The following table gives calculated values for 7 point defects in crystals that contain nickel. The maximum atomic spin moment, change in volume per atom and density of states near the Fermi level were computed with HSE06, and all runs were performed with the unnamed code.

| crystal | crystal structure | defect | max. spin moment of an atom (μB) | change in volume (%) | DOS within 0.4 eV of the Fermi level (states/eV per atom) |
|---|---|---|---|---|---|
| AlNi3 | Cu3Au type | Fe-doped, cell of 32 atoms | 3.11 | 0.59 | 0.25 |
| InNi | CsCl type | 25% Co | 1.85 | 2.00 | 0.24 |
| Ni2Ge | P6_3/mmc | Fe-doped, cell of 36 atoms | 2.71 | 0.63 | 0.38 |
| NiSi2 | fluorite | Mn-doped, cell of 24 atoms | 4.06 | 0.00 | 0.17 |
| FeNi3 | Cu3Au type | Re-doped, cell of 32 atoms | 3.58 | 0.84 | 0.22 |
| NiPdGe | P4/nmm | 25% Fe | 2.70 | 2.00 | 0.22 |
| MnNi3 | Cu3Au type | Cu-doped, cell of 32 atoms | 3.97 | 0.73 | 0.31 |

At the upper end of the range, Mn-doped NiSi2 reaches a maximum atomic spin moment of 4.06 μB. At the lower end stands InNi with 25% Co, with 1.85 μB. Where the maximum atomic spin moment is larger, the change in volume per atom is usually smaller.

One departure from the trend concerns Re-doped FeNi3 and Fe-doped Ni2Ge. With a maximum atomic spin moment of 3.58 μB, Re-doped FeNi3 lies above Fe-doped Ni2Ge at 2.71 μB, but its change in volume per atom, 0.84 %, is larger than that of Fe-doped Ni2Ge, 0.63 %. Another exception concerns Cu-doped MnNi3 and Fe-doped AlNi3. With a maximum atomic spin moment of 3.97 μB, Cu-doped MnNi3 exceeds Fe-doped AlNi3 (3.11 μB) in this respect, but its change in volume per atom (0.73 %) is larger than that of Fe-doped AlNi3 (0.59 %). Although the maximum atomic spin moment of Fe-doped Ni2Ge (2.71 μB) is close to that of NiPdGe with 25% Fe (2.70 μB), their changes in volume per atom differ markedly, at 0.63 % and 2.00 %.